### Table of density and refractive index at 193 nm for crystals of space group I-42m

For 11 crystals of space group I-42m, the density and refractive index at 193 nm were calculated with r2SCAN, using VASP, and are collected in the following table.

| crystal | density (g/cm³) | refractive index at 193 nm |
|---|---|---|
| ZnCu2SiSe4 | 5.3 | 2.37 |
| Mg2GaAgS4 | 3.3 | 2.72 |
| ZnCu2GeSe4 | 5.5 | 2.37 |
| CdCu2SiTe4 | 5.8 | 1.68 |
| Mg2InAgS4 | 3.5 | 2.64 |
| GaInCu2S4 | 4.6 | 2.30 |
| CdCu2SiSe4 | 5.4 | 2.16 |
| CdCu2GeSe4 | 5.6 | 2.11 |
| GaCd2AgO4 | 6.5 | 1.88 |
| CdCu2SnSe4 | 5.7 | 2.17 |
| ZnIn2SnSb4 | 5.6 | 0.76 |

The refractive index at 193 nm is highest for Mg2GaAgS4 (2.72) and lowest for ZnIn2SnSb4 (0.76). A tendency can be seen for the density to be lower where the refractive index at 193 nm is higher. Against this tendency, GaCd2AgO4 has a higher refractive index at 193 nm than ZnIn2SnSb4 (1.88 against 0.76) and still a higher density (6.5 g/cm³ against 5.6 g/cm³).